Table of bulk modulus, shear modulus and minimum optical phonon frequency for crystals of three elements

This table covers 16 crystals of three elements. Its columns give the bulk modulus, shear modulus and minimum optical phonon frequency. The numbers come from PET-OMat-S calculations run in UPET.

<table>
<tr><th>crystal</th><th>bulk modulus (GPa)</th><th>shear modulus (GPa)</th><th>min. optical phonon at Γ (cm⁻¹)</th></tr>
<tr><td>TaVP2 (P4/mmm)</td><td>167</td><td>57.7</td><td>-128.6</td></tr>
<tr><td>TlFe3S3 (P6_3/m)</td><td>11</td><td>8.9</td><td>22.4</td></tr>
<tr><td>Si6Ge5Sn5 (Cm)</td><td>54</td><td>34.1</td><td>31.6</td></tr>
<tr><td>Mg3CdTe4 (Cm)</td><td>35</td><td>12.3</td><td>34.5</td></tr>
<tr><td>Ge7SnPb6 (C2)</td><td>37</td><td>21.9</td><td>36.2</td></tr>
<tr><td>In2Ni3Ag3 (Pm)</td><td>109</td><td>28.0</td><td>63.2</td></tr>
<tr><td>In3Ni2Pd (Cmmm)</td><td>101</td><td>43.3</td><td>64.3</td></tr>
<tr><td>GdAlCu (P6_3/mmc)</td><td>68</td><td>31.7</td><td>66.1</td></tr>
<tr><td>Cu4Ag3Rh (Pmm2)</td><td>125</td><td>34.7</td><td>86.5</td></tr>
<tr><td>Al2TeS (R-3m)</td><td>54</td><td>24.8</td><td>89.1</td></tr>
<tr><td>Ta2NbAl9 (Fmmm)</td><td>128</td><td>90.8</td><td>89.6</td></tr>
<tr><td>Al4CuRh (P4/mmm)</td><td>108</td><td>44.8</td><td>91.8</td></tr>
<tr><td>Zr5HfN6 (P2/m)</td><td>239</td><td>129.9</td><td>112.0</td></tr>
<tr><td>Mn2Fe3Co7 (Fmmm)</td><td>65</td><td>111.7</td><td>118.6</td></tr>
<tr><td>Lu2MgC2 (P-3m1)</td><td>112</td><td>46.3</td><td>135.0</td></tr>
<tr><td>ZrTiN2 (P4/mmm)</td><td>255</td><td>134.7</td><td>216.4</td></tr>
</table>

Which crystal has the highest minimum optical phonon frequency? The answer is ZrTiN2, with 216.4 cm⁻¹. The lowest minimum optical phonon frequency is found for TaVP2, with -128.6 cm⁻¹. A pattern appears when we sort by shear modulus. As the shear modulus becomes higher, the minimum optical phonon frequency mostly becomes higher. Some crystals may break the pattern. Here is one exception. The shear modulus of TaVP2 is 57.7 GPa, and that of Al2TeS is 24.8 GPa. So TaVP2 has the higher shear modulus. But the minimum optical phonon frequency of TaVP2 is lower: -128.6 cm⁻¹, compared with 89.1 cm⁻¹ for Al2TeS.

Here is a simple rule for reading this table. Each negative frequency is really an imaginary one. Imaginary frequencies tell us that the structure is unstable in this form.